## Computed Debye temperature and shear modulus for crystals of space group R-3m that contain rhodium

The table below lists 11 crystals of space group R-3m that contain rhodium with their Debye temperature and shear modulus, all calculated with MACE-MPA-0 in MACE.

| crystal | elastic Debye temperature (K) | shear modulus (GPa) |
|---|---|---|
| AlCo2Rh | 460.9 | 85.27 |
| Cu3Rh | 365.5 | 62.62 |
| Al4NiRhMo2 | 385.6 | 52.76 |
| Co2NiRh | 482.1 | 106.77 |
| Co3Rh | 488.6 | 110.03 |
| RhPb | 156.1 | 20.37 |
| Rh3Pb2Te2 | 204.4 | 31.16 |
| Co2RhRu | 495.5 | 128.03 |
| LiRhO2 | 410.1 | 41.39 |
| Hf2Al3Rh | 385.8 | 79.37 |
| Co2PtRh | 412.4 | 112.19 |

There is a tendency for the shear modulus to be higher where the Debye temperature is higher. Co2NiRh and Co2PtRh go against this: the Debye temperature of Co2NiRh is higher (482.1 K against 412.4 K), yet its shear modulus is lower (106.77 GPa against 112.19 GPa). LiRhO2 and Co2PtRh have nearly the same Debye temperature (410.1 K and 412.4 K), but clearly different shear moduli: 41.39 GPa and 112.19 GPa.